Computed surface energy and mean nearest-neighbour distance for a set of films with (001) faces

This table collects the surface energy and mean nearest-neighbour distance of 12 films with (001) faces. The values come from CHGNet 0.3.0 calculations carried out in the chgnet package.

```json
[
  {"crystal": "RuO2(001)", "crystal structure": "rutile", "film": "10.8 Å", "surface energy (J/m²)": 1.16, "mean nearest-neighbour distance (Å)": 1.917},
  {"crystal": "HfO2(001)", "crystal structure": "rutile", "film": "9.6 Å", "surface energy (J/m²)": 1.40, "mean nearest-neighbour distance (Å)": 1.982},
  {"crystal": "MnF2(001)", "crystal structure": "rutile", "film": "5.0 Å", "surface energy (J/m²)": 0.55, "mean nearest-neighbour distance (Å)": 1.999},
  {"crystal": "V4GaS8(001)", "crystal structure": "F-43m", "film": "9.6 Å", "surface energy (J/m²)": 0.16, "mean nearest-neighbour distance (Å)": 2.273},
  {"crystal": "CoNiAs2(001)", "crystal structure": "Pnnm", "film": "7.2 Å", "surface energy (J/m²)": 0.82, "mean nearest-neighbour distance (Å)": 2.326},
  {"crystal": "NbPS(001)", "crystal structure": "Immm", "film": "6.0 Å", "surface energy (J/m²)": 1.05, "mean nearest-neighbour distance (Å)": 2.492},
  {"crystal": "Ga(001)", "crystal structure": "Cmce", "film": "9.3 Å", "surface energy (J/m²)": 0.27, "mean nearest-neighbour distance (Å)": 2.593},
  {"crystal": "TiPt8(001)", "crystal structure": "I4/mmm", "film": "5.9 Å", "surface energy (J/m²)": 1.32, "mean nearest-neighbour distance (Å)": 2.736},
  {"crystal": "Ti(001)", "crystal structure": "fcc", "film": "8.2 Å", "surface energy (J/m²)": 0.83, "mean nearest-neighbour distance (Å)": 2.807},
  {"crystal": "Nb(001)", "crystal structure": "bcc", "film": "4.9 Å", "surface energy (J/m²)": 1.98, "mean nearest-neighbour distance (Å)": 2.810},
  {"crystal": "Au(001)", "crystal structure": "fcc", "film": "4.2 Å", "surface energy (J/m²)": 0.43, "mean nearest-neighbour distance (Å)": 2.836},
  {"crystal": "In(001)", "crystal structure": "I4/mmm", "film": "13.7 Å", "surface energy (J/m²)": 0.11, "mean nearest-neighbour distance (Å)": 3.198}
]
```

At the two ends of the range in mean nearest-neighbour distance stand In(001), with 3.198 Å, and RuO2(001), with 1.917 Å. The data give no clear trend of mean nearest-neighbour distance with surface energy.